**Crystals of three elements: transverse speed of sound and band gap**

This table covers 6 crystals of three elements. Its columns hold the transverse speed of sound and band gap, which we obtain from PBE calculations in CP2K. PBE usually gives band gaps that are smaller than the measured values.

| crystal | structure | transverse speed of sound (km/s) | band gap (eV) |
|---|---|---|---|
| TaRuSb | half-Heusler | 2.5 | 0.655 |
| FeSeS | P2_12_12 | 4.1 | 0.420 |
| ZrGeO3 | cubic perovskite | 3.7 | 1.332 |
| AlGaBi2 | R3m | 1.8 | 0.000 |
| Si2GeSn | Fmm2 | 2.9 | 0.000 |
| BaNbO3 | cubic perovskite | 3.8 | 0.000 |

Across the table, the band gap and the transverse speed of sound vary without a clear pattern between them.